Below are 8 films that contain silicon with their work function, net spin moment per atom and mean nearest-neighbour distance, as calculated using Quantum ESPRESSO with PBEsol.

| crystal | crystal structure | film | work function (eV) | net moment per atom (μB) | mean nearest-neighbour distance (Å) |
|---|---|---|---|---|---|
| Ti4AlSi3(001) | – | 10 Å, Al at the surface | 4.261 | 0.155 | 2.483 |
| Al2Fe3Si3(100) | P-1 | 8.4 Å | 4.494 | 0.220 | 2.295 |
| VNi4Si2Ge(100) | – | 9 Å, V at the surface | 4.208 | 0.253 | 2.318 |
| CaMnSi(100) | P4/nmm | 3.9 Å | 2.781 | 1.040 | 2.531 |
| CoRuSiGe(100) | P2_1 | 13.9 Å | 4.543 | 0.068 | 2.356 |
| VSi2(0001) | P6_222 | 8.4 Å | 4.196 | 0.213 | 2.462 |
| Co2PtSi(001) | – | 9 Å, Si at the surface | 5.059 | 0.688 | 2.434 |
| Co3Si(0001) | P6_3/mmc | 5.9 Å | 5.011 | 0.932 | 2.411 |

There is no evident trend linking mean nearest-neighbour distance to net spin moment per atom in the data below. At the top of the net spin moment per atom range sits CaMnSi(100) with 1.040 μB. At the bottom is CoRuSiGe(100) with 0.068 μB.